## Table of Fermi velocity, density and formation energy for crystals of space group Imm2 that contain phosphorus

I calculated the Fermi velocity, density and formation energy of 6 crystals of space group Imm2 that contain phosphorus with PBEsol in SIESTA, and the table below lists the results.

| crystal | mean Fermi velocity (×10⁵ m/s) | density (g/cm³) | formation energy (eV/atom) |
|---|---|---|---|
| HfVP2 | 2.1 | 7.9 | -0.99 |
| NbVP2 | 2.6 | 5.9 | -0.98 |
| TaVP2 | 2.6 | 8.5 | -0.95 |
| VCrP2 | 3.0 | 5.5 | -0.73 |
| HfMoP2 | 3.1 | 8.9 | -1.01 |
| VMoP2 | 3.7 | 6.4 | -0.83 |

The formation energy runs from -1.01 eV/atom for HfMoP2 up to -0.73 eV/atom for VCrP2. As a rough rule, a higher formation energy comes with a lower density in these crystals. Compare TaVP2 and HfVP2. The formation energy of TaVP2 is higher (-0.95 eV/atom against -0.99 eV/atom), and still its density is higher (8.5 g/cm³ against 7.9 g/cm³). Similar formation energy, different density: HfVP2 has -0.99 eV/atom and 7.9 g/cm³, NbVP2 has -0.98 eV/atom and 5.9 g/cm³.